# Calculated longitudinal speed of sound, Poisson's ratio and Young's modulus of crystals of space group P4/mmm

The table lists the longitudinal speed of sound, Poisson's ratio and Young's modulus of 13 crystals of space group P4/mmm, calculated with MACE-MPA-0 in MACE.

| crystal | longitudinal speed of sound (km/s) | Poisson's ratio | Young's modulus (GPa) |
|---|---|---|---|
| NbMo | 5.96 | 0.3866 | 168.87 |
| CuIr | 4.37 | 0.3629 | 178.76 |
| TaNbW2 | 5.10 | 0.3547 | 247.49 |
| Al2CoAg | 5.60 | 0.3319 | 140.00 |
| Nb2AgRu | 4.78 | 0.3312 | 147.54 |
| LaTi2AgO6 | 7.09 | 0.3133 | 216.46 |
| LiInPt2 | 3.85 | 0.3101 | 142.34 |
| LaNdS2 | 4.78 | 0.2917 | 101.58 |
| TiAlBi2O6 | 5.63 | 0.2895 | 201.37 |
| HfWC2 | 6.53 | 0.2582 | 493.79 |
| Y2BiSb | 3.81 | 0.2506 | 82.38 |
| Ba2ZrSnO6 | 6.23 | 0.2503 | 206.50 |
| BaSr2PbO | 3.65 | 0.2217 | 68.84 |

A higher Young's modulus mostly goes with a higher longitudinal speed of sound. The trend does not hold for CuIr and Al2CoAg. Although the Young's modulus of CuIr is higher (178.76 GPa versus 140.00 GPa), its longitudinal speed of sound, 4.37 km/s, is lower than that of Al2CoAg, 5.60 km/s.

A further exception is TaNbW2: its Young's modulus is higher than that of NbMo (247.49 GPa against 168.87 GPa), yet its longitudinal speed of sound is lower (5.10 km/s against 5.96 km/s). The Young's modulus spans from 68.84 GPa for BaSr2PbO to 493.79 GPa for HfWC2.